Crystals of space group C2/m, calculated minimum direct gap and density

The table lists the minimum direct gap and density of 11 crystals of space group C2/m, calculated with PBEsol in CP2K 2026.2. Mean atomic mass comes from the formula alone, not from the calculations.

```
crystal    minimum direct gap (eV)  density (g/cm³)  mean atomic mass (u)
Ti2SiGeO8                     1.06            4.658                 27.04
Si3SnO8                       2.88            5.093                 27.58
Sr2SO5                        2.87            3.834                 35.91
Sr2TiSnO6                     2.81            5.710                 43.78
GeSn3O8                       0.31            6.467                 46.40
Sr2ZrSnO6                     3.71            5.807                 48.12
HfTiO4                        2.99            6.406                 48.39
Ca2TaBiO6                     2.54            6.723                 56.61
Sr2HfSnO6                     3.96            6.993                 56.84
Hf3SiO8                       2.81            8.634                 57.63
K2BiSbTe4                     1.23            5.261                114.92
```

The highest density in the table belongs to Hf3SiO8 (8.634 g/cm³), the lowest to Sr2SO5 (3.834 g/cm³). The tendency is clear but not strict: a higher density usually means a higher mean atomic mass. GeSn3O8 and K2BiSbTe4 do not fit. The density is higher for GeSn3O8 (6.467 g/cm³ against 5.261 g/cm³), while the mean atomic mass of GeSn3O8 is lower (46.40 u against 114.92 u). More room per atom (36.273 Å³ for K2BiSbTe4, 11.914 Å³ for GeSn3O8) makes K2BiSbTe4 the less dense of the two, even though its atoms are heavier. Mean density: 7.344 g/cm³ for the 3 crystals that contain hafnium, 5.444 g/cm³ for the rest. Replacing one element by the next one down its group raises the density each time: Sr2TiSnO6 5.710 g/cm³, Sr2ZrSnO6 5.807 g/cm³, Sr2HfSnO6 6.993 g/cm³.